Calculated mean nearest-neighbour distance and energy above the bulk of sheets that contain phosphorus

Calculated values of the mean nearest-neighbour distance and energy above the bulk are reported here for 6 sheets that contain phosphorus. All calculations used PET-OMAD-S+D3(BJ) as implemented in UPET.

```
crystal,form,mean nearest-neighbour distance (Å),energy above the bulk (J/m²)
B4PN3,single layer,1.510,0.4
AlB3P2N2,single layer,1.612,0.5
Zn2PBr,3 layers,2.334,0.5
GeP,2 layers,2.336,0.9
WPBr,single layer,2.480,1.0
ScNbP2Br2,single layer,2.485,0.6
```

Crystals with a larger mean nearest-neighbour distance tend to have a higher energy above the bulk as well. The tendency does not hold for ScNbP2Br2 compared with GeP. Although the mean nearest-neighbour distance of ScNbP2Br2 is larger, 2.485 Å as opposed to 2.336 Å, its energy above the bulk of 0.6 J/m² is lower than the 0.9 J/m² of GeP. In terms of energy above the bulk, WPBr (1.0 J/m²) and B4PN3 (0.4 J/m²) mark the two ends of the range.